# Table of outward shift of the neighbours, density of states near the Fermi level, maximum atomic spin moment and defect formation energy for point defects in crystals that contain manganese

Listed below are the outward shift of the neighbours, density of states near the Fermi level, maximum atomic spin moment and defect formation energy of 11 point defects in crystals that contain manganese. All values were calculated with PBEsol in the unnamed plane-wave code.

| crystal | crystal structure | defect | mean outward shift of neighbours (Å) | DOS within 0.4 eV of the Fermi level (states/eV per atom) | max. spin moment of an atom (μB) | defect formation energy (eV) |
|---|---|---|---|---|---|---|
| MnFeP2 | Pmn2_1 | P-on-Mn antisite, cell of 32 atoms | 0.104 | 0.571 | 0.658 | 3.45 |
| MnCdSeS | R3m | Cd-on-Mn antisite, cell of 32 atoms | 0.092 | 0.171 | 4.124 | -0.26 |
| LiMg6MnO8 | P4/mmm | O vacancy (next to 4 Mg and 2 Mn), cell of 31 atoms | 0.022 | 0.044 | 3.224 | 4.99 |
| Mg3MnZn2O6 | P3m1 | Mg-on-Zn antisite (site 2 of 2), cell of 36 atoms | -0.002 | 0.042 | 3.824 | -2.39 |
| MnFe2Ni6Pd3 | Pm | Ni vacancy (next to 2 Fe, 2 Mn, 4 Ni and 4 Pd), cell of 23 atoms | -0.015 | 0.791 | 3.505 | 1.60 |
| Sc2MnPt9 | P4/mmm | Mn-on-Pt antisite (site 1 of 4), cell of 24 atoms | -0.025 | 0.672 | 3.764 | 0.37 |
| MnPt8 | I4/mmm | Mn-on-Pt antisite (next to 1 Mn and 11 Pt), cell of 27 atoms | -0.028 | 1.095 | 3.690 | 0.62 |
| Mn2Fe2Co | I4mm | Mn vacancy (next to 8 Fe), cell of 24 atoms | -0.061 | 1.271 | 2.487 | 2.32 |
| MnFe6Co | Amm2 | Fe vacancy (site 1 of 4), cell of 31 atoms | -0.069 | 1.060 | 2.471 | 2.12 |
| CsMn2P2 | I4/mmm | Mn vacancy, cell of 24 atoms | -0.133 | 0.629 | 1.728 | 1.72 |
| CaMn2Si4O12 | C2 | O vacancy (site 3 of 6), cell of 37 atoms | -0.194 | 0.097 | 3.217 | 4.87 |

As a tendency, a smaller maximum atomic spin moment is found together with a higher defect formation energy. The O vacancy in LiMg6MnO8 runs against this tendency: its defect formation energy is higher than that of the Mn vacancy in CsMn2P2 (4.99 eV vs. 1.72 eV), but its maximum atomic spin moment is larger (3.224 μB vs. 1.728 μB). Likewise, the O vacancy in CaMn2Si4O12 has a higher defect formation energy than the Fe vacancy in MnFe6Co (4.87 eV vs. 2.12 eV) but a larger maximum atomic spin moment (3.217 μB vs. 2.471 μB). The mean maximum atomic spin moment is 2.280 μB for the 4 crystals that contain iron and 3.367 μB for the others. The Cd-on-Mn antisite in MnCdSeS has the largest maximum atomic spin moment in the table (4.124 μB), and the P-on-Mn antisite in MnFeP2 has the smallest maximum atomic spin moment (0.658 μB).

The defects considered are neutral, and the pure elements serve as the reservoirs for exchanged atoms.